## Calculated surface energy, density of states near the Fermi level and work function of films with (10-10) faces that contain nitrogen

This table holds calculated surface energy, density of states near the Fermi level and work function for 11 films with (10-10) faces that contain nitrogen. The calculations used PBEsol and were run in GPAW.

| crystal | crystal structure | film | surface energy (J/m²) | DOS within 0.2 eV of the Fermi level (states/eV per atom) | work function (eV) |
|---|---|---|---|---|---|
| Nb2N3(10-10) | P-3m1 | 10.4 Å | 2.27 | 0.305 | 3.52 |
| ZrV2N3(10-10) | P-3m1 | 5.2 Å | 2.28 | 0.498 | 4.58 |
| TaN(10-10) | NiAs type | 10.2 Å | 2.58 | 0.413 | 4.12 |
| NbN(10-10) | NiAs type | 10.3 Å | 2.61 | 0.497 | 3.76 |
| VMoN2(10-10) | P-3m1 | 9.6 Å | 2.67 | 0.483 | 4.49 |
| HfTi2N3(10-10) | P-3m1 | 7.9 Å | 2.95 | 0.508 | 4.09 |
| Zr3CN2(10-10) | P-3m1 | 8.5 Å | 2.96 | 0.335 | 3.62 |
| YSc2N3(10-10) | P-3m1 | 11.3 Å | 3.15 | 0.302 | 3.66 |
| Ti3CN2(10-10) | P-3m1 | 10.4 Å | 3.38 | 0.381 | 3.86 |
| LuSc2N3(10-10) | P-3m1 | 8.4 Å | 3.39 | 0.298 | 3.68 |
| Zr2CN(10-10) | R-3m | 4.7 Å | 3.45 | 0.561 | 4.13 |

The density of states near the Fermi level and the work function tend to increase together in this table. Compare HfTi2N3(10-10) with VMoN2(10-10). The density of states near the Fermi level is 0.508 states/eV per atom for HfTi2N3(10-10) and 0.483 states/eV per atom for VMoN2(10-10). The work function is 4.09 eV for HfTi2N3(10-10) and 4.49 eV for VMoN2(10-10), so HfTi2N3(10-10) has the smaller work function despite its higher density of states near the Fermi level. The highest density of states near the Fermi level is found for Zr2CN(10-10), with 0.561 states/eV per atom. The lowest is found for LuSc2N3(10-10), with 0.298 states/eV per atom.